# Density of states near the Fermi level, mean nearest-neighbour distance and density of crystals of space group P-6m2 that contain germanium

For 11 crystals of space group P-6m2 that contain germanium, the density of states near the Fermi level, mean nearest-neighbour distance and density were calculated with PBE in VASP, and the results are collected in the table. The mean atomic mass requires no calculation beyond the formula, so it is not a computed result.

| crystal | mean atomic mass (u) | DOS within 0.2 eV of the Fermi level (states/eV per atom) | mean nearest-neighbour distance (Å) | density (g/cm³) |
|---|---|---|---|---|
| NdGaGe | 95.53 | 1.437 | 2.73 | 7.0 |
| KGeAsCl2 | 51.51 | 1.172 | 2.70 | 2.8 |
| Rh6GePb | 112.16 | 0.849 | 2.73 | 12.2 |
| Ni2Ru2SiGe | 70.04 | 0.788 | 2.43 | 9.2 |
| Ir4SiGe | 144.93 | 0.508 | 2.54 | 16.8 |
| Sc4AlGeC2 | 37.93 | 0.425 | 2.48 | 3.6 |
| Hf4AlGeC2 | 104.70 | 0.365 | 2.44 | 10.6 |
| BaSrZn2Ge2 | 83.50 | 0.356 | 2.85 | 5.2 |
| Cd3Ge3B2C2 | 60.08 | 0.331 | 2.22 | 6.2 |
| ZnGeN2 | 41.51 | 0.252 | 2.00 | 6.0 |
| Ge3C | 57.48 | 0.221 | 2.13 | 5.3 |

The density of states near the Fermi level ranges from 0.221 states/eV per atom for Ge3C to 1.437 states/eV per atom for NdGaGe. As a rule, the crystals with the larger mean nearest-neighbour distance are also those whose density of states near the Fermi level is higher. The trend does not hold everywhere. Compared with Ni2Ru2SiGe, BaSrZn2Ge2 has a larger mean nearest-neighbour distance (2.85 Å against 2.43 Å), but its density of states near the Fermi level is lower (0.356 states/eV per atom against 0.788 states/eV per atom).